# Calculated surface energy, mean nearest-neighbour distance, density of states near the Fermi level and work function of films with (11-20) faces that contain carbon

The following table gives the surface energy, mean nearest-neighbour distance, density of states near the Fermi level and work function for 13 films with (11-20) faces that contain carbon. Every entry is the result of a PBEsol calculation performed with VASP 6.6.1.

```
crystal         crystal structure   film  surface energy (J/m²)  mean nearest-neighbour distance (Å)  DOS within 0.2 eV of the Fermi level (states/eV per atom)  work function (eV)
TiTaC2(11-20)                R-3m  9.3 Å                   3.89                               2.1214                                                      0.375                 4.1
TaNbCN(11-20)                P3m1  9.0 Å                   3.34                               2.1176                                                      0.573                 4.2
ZrTaC2(11-20)                R-3m  6.4 Å                   3.55                               2.1174                                                      0.442                 3.7
TaNbC(11-20)                 P3m1  7.8 Å                   3.53                               2.1120                                                      0.623                 3.6
HfTiC(11-20)                  R3m  7.9 Å                   3.02                               2.0974                                                      0.889                 3.2
TaWC(11-20)                  P3m1  7.7 Å                   3.82                               2.0912                                                      0.719                 4.0
NbWC(11-20)                  P3m1  7.7 Å                   3.64                               2.0865                                                      0.754                 3.9
SnGeSiC(11-20)                R3m  5.6 Å                   1.24                               2.0491                                                      0.440                 4.8
TaVC(11-20)                  P3m1  6.0 Å                   3.72                               2.0108                                                      0.993                 3.6
Si2GeC(11-20)                 R3m  7.0 Å                   1.21                               1.9956                                                      0.230                 4.7
TaSiC2(11-20)                 R3m  9.6 Å                   2.05                               1.9066                                                      0.251                 4.1
WSiC2(11-20)                  R3m  7.7 Å                   2.18                               1.8878                                                      0.406                 4.7
TaSi2C3(11-20)               P3m1  4.7 Å                   2.37                               1.8616                                                      0.279                 4.6
```

There is a tendency, though not a strict one, for the density of states near the Fermi level to decrease as the work function increases. Consider SnGeSiC(11-20) and TaSiC2(11-20). The work function is 4.8 eV for SnGeSiC(11-20) and 4.1 eV for TaSiC2(11-20), so SnGeSiC(11-20) has the larger work function. Its density of states near the Fermi level, however, is higher: 0.440 states/eV per atom, as against 0.251 states/eV per atom. I find another exception in TaWC(11-20) and ZrTaC2(11-20). With a work function of 4.0 eV, TaWC(11-20) exceeds ZrTaC2(11-20) (3.7 eV), but the density of states near the Fermi level of TaWC(11-20), 0.719 states/eV per atom, is higher than the 0.442 states/eV per atom found for ZrTaC2(11-20). The highest density of states near the Fermi level in the table belongs to TaVC(11-20) and the lowest to Si2GeC(11-20).